### Crystals that contain carbon: Fermi velocity and density of states near the Fermi level

The Fermi velocity and density of states near the Fermi level given here for 12 crystals that contain carbon are computed values. They come from PBEsol calculations carried out with Elk 10.4.9. The atomic positions and cell shapes were taken from a prior r2SCAN relaxation. The mean atomic mass is given for reference. It is obtained from the formula, not from the calculations.

| crystal | structure | mean atomic mass (u) | mean Fermi velocity (×10⁵ m/s) | DOS within 0.2 eV of the Fermi level (states/eV per atom) |
|---|---|---|---|---|
| NbC | WC type | 52.5 | 3.56 | 0.841 |
| Ta2C | R-3m | 124.6 | 3.76 | 0.626 |
| TiWSiC | R3m | 68.0 | 3.78 | 0.730 |
| MoSiC2 | P-4m2 | 37.0 | 3.82 | 0.694 |
| VC | rock salt | 31.5 | 4.71 | 0.560 |
| ZrC | rock salt | 51.6 | 5.55 | 0.155 |
| TiC | rock salt | 29.9 | 5.60 | 0.152 |
| Mo2C | CdI2 type | 68.0 | 6.27 | 0.484 |
| TaC | P6_3/mmc | 96.5 | 6.51 | 0.411 |
| TaMoC2 | P4/mmm | 75.2 | 6.91 | 0.460 |
| GeC | rock salt | 42.3 | 7.00 | 0.424 |
| NbC | rock salt | 52.5 | 8.02 | 0.368 |

Of all crystals listed, NbC (rock salt) has the highest Fermi velocity (8.02 ×10⁵ m/s). NbC (WC type) has the lowest Fermi velocity (3.56 ×10⁵ m/s). The density of states near the Fermi level generally decreases with increasing Fermi velocity. This holds for most, though not necessarily all, of the crystals. Compare TaMoC2 with ZrC. The Fermi velocity is 6.91 ×10⁵ m/s for TaMoC2 and 5.55 ×10⁵ m/s for ZrC. The density of states near the Fermi level, however, is 0.460 states/eV per atom for TaMoC2 and 0.155 states/eV per atom for ZrC, so that of TaMoC2 is higher.